**Maximum zone-centre phonon frequency without LO shift, volume per atom and density in a set of crystals of space group I4/mmm**

Here are 7 crystals of space group I4/mmm. The columns show maximum zone-centre phonon frequency without LO shift, volume per atom and density. These are calculated values. The method is SevenNet-l3i5, and the program is SevenNet 0.13.0. The atomic mass column needs no calculation. The formula fixes it.

| crystal | max. phonon at Γ, no LO shift (cm⁻¹) | mean atomic mass (u) | volume per atom (Å³) | density (g/cm³) |
|---|---|---|---|---|
| AgRe4 | 176.32 | 170.54 | 15.75 | 17.984 |
| TaAl2Ni | 360.36 | 73.40 | 15.10 | 8.071 |
| CaAg2P2 | 367.21 | 63.55 | 19.11 | 5.522 |
| K2Na2I2O | 373.62 | 56.28 | 32.39 | 2.885 |
| CeAl4 | 401.22 | 49.61 | 20.35 | 4.048 |
| ZrPb2O4 | 507.71 | 81.37 | 16.30 | 8.292 |
| VPb2O4 | 508.83 | 75.62 | 14.20 | 8.841 |

The top value of the maximum zone-centre phonon frequency without LO shift belongs to VPb2O4: 508.83 cm⁻¹. The bottom value belongs to AgRe4: 176.32 cm⁻¹. Compare the mean atomic mass with the maximum zone-centre phonon frequency without LO shift. No clear pattern appears. Averages help here. The 3 crystals that contain oxygen reach a mean maximum zone-centre phonon frequency without LO shift of 463.39 cm⁻¹. The rest give a mean of 326.28 cm⁻¹.